### Computed mean nearest-neighbour distance and density for crystals that contain indium

Calculated with PBEsol in VASP 6.6.1, the mean nearest-neighbour distance and density of 14 crystals that contain indium are collected in the table below. From the formula alone follows the mean atomic mass, which is therefore not a calculated quantity.

| crystal | structure | mean atomic mass (u) | mean nearest-neighbour distance (Å) | density (g/cm³) |
|---|---|---|---|---|
| InCu2Au2 | P3m1 | 127 | 2.679 | 13.2 |
| BaIn | CsCl type | 126 | 3.633 | 5.7 |
| La6In8ICl | I4/m | 120 | 2.972 | 7.2 |
| In2Ag9Sn | P2/m | 110 | 2.905 | 10.2 |
| In2Au2C3 | R3m | 94 | 2.098 | 9.5 |
| GaIn3As4 | Pm | 89 | 2.553 | 5.5 |
| NaInSe2 | R-3m | 74 | 2.823 | 5.2 |
| In8AsN7 | Fmm2 | 68 | 2.186 | 6.8 |
| AlIn3S4 | I-42m | 62 | 2.521 | 4.5 |
| AlIn5N6 | P3m1 | 57 | 2.085 | 6.5 |
| ScVInC | P-6m2 | 56 | 2.333 | 6.1 |
| YScInN3 | P-3m1 | 48 | 2.311 | 6.4 |
| GaInSiO4 | C2/m | 40 | 1.858 | 4.6 |
| AlInB3N5 | Cm | 24 | 1.664 | 4.9 |

The mean atomic mass and the mean nearest-neighbour distance tend to rise together: crystals with a higher mean atomic mass mostly show a larger mean nearest-neighbour distance. The tendency does not hold for In2Au2C3 and AlIn3S4. Of the two, In2Au2C3 has the higher mean atomic mass (94 u against 62 u), while its mean nearest-neighbour distance is smaller: 2.098 Å against 2.521 Å.

The mean nearest-neighbour distance ranges from 1.664 Å for AlInB3N5 to 3.633 Å for BaIn. Although the mean atomic mass of InCu2Au2 (127 u) is close to that of BaIn (126 u), the mean nearest-neighbour distances are clearly apart, 2.679 Å and 3.633 Å.